## Overview of elastic constant C44 and band gap in crystals of space group Pa-3

For 7 crystals of space group Pa-3, the table gives the elastic constant C44 and band gap calculated with PBEsol in GPAW.

<table>
<tr><th>crystal</th><th>C44 (GPa)</th><th>band gap (eV)</th></tr>
<tr><td>HfO2</td><td>97.0</td><td>3.790</td></tr>
<tr><td>AlP</td><td>51.0</td><td>1.045</td></tr>
<tr><td>CdSe2</td><td>21.8</td><td>0.552</td></tr>
<tr><td>AlAs</td><td>43.8</td><td>0.342</td></tr>
<tr><td>HgSe2</td><td>14.7</td><td>0.000</td></tr>
<tr><td>GaAs</td><td>43.7</td><td>0.000</td></tr>
<tr><td>InAs</td><td>27.9</td><td>0.000</td></tr>
</table>

A mean band gap of 0.114 eV is found for the 3 crystals that contain arsenic, against 1.347 eV for the others. Crystals with a larger band gap mostly have a higher elastic constant C44 as well. Not every pair follows this. For CdSe2, the band gap is larger than for GaAs (0.552 eV against 0.000 eV), but the elastic constant C44 is lower (21.8 GPa against 43.7 GPa).